r2SCAN+D4 calculations in VASP give the densities of states near the Fermi level shown below for 6 crystals that contain lithium. Relaxation of the structures was done earlier with r2SCAN. The column of mean atomic mass needs no calculation, since the formula fixes it.

\begin{tabular}{lrrr}
\hline
crystal & structure & mean atomic mass (u) & DOS within 0.2 eV of the Fermi level (states/eV per atom) \\
\hline
SrLi2Si2 & I4/mmm & 32 & 0.345 \\
LiZn3 & P6\_3/mmc & 51 & 0.231 \\
CaLiGa & P-6m2 & 39 & 0.749 \\
Li5Hg & P-6m2 & 39 & 0.418 \\
LiIn & CsCl type & 61 & 0.281 \\
Li2AgBi & F-43m & 83 & 0.020 \\
\hline
\end{tabular}

The highest density of states near the Fermi level belongs to CaLiGa (0.749 states/eV per atom), the lowest to Li2AgBi (0.020 states/eV per atom). Where the mean atomic mass is higher, the density of states near the Fermi level is usually lower. This does not hold for CaLiGa and SrLi2Si2. Although CaLiGa has the higher mean atomic mass (39 u against 32 u), its density of states near the Fermi level of 0.749 states/eV per atom is higher than the 0.345 states/eV per atom of SrLi2Si2.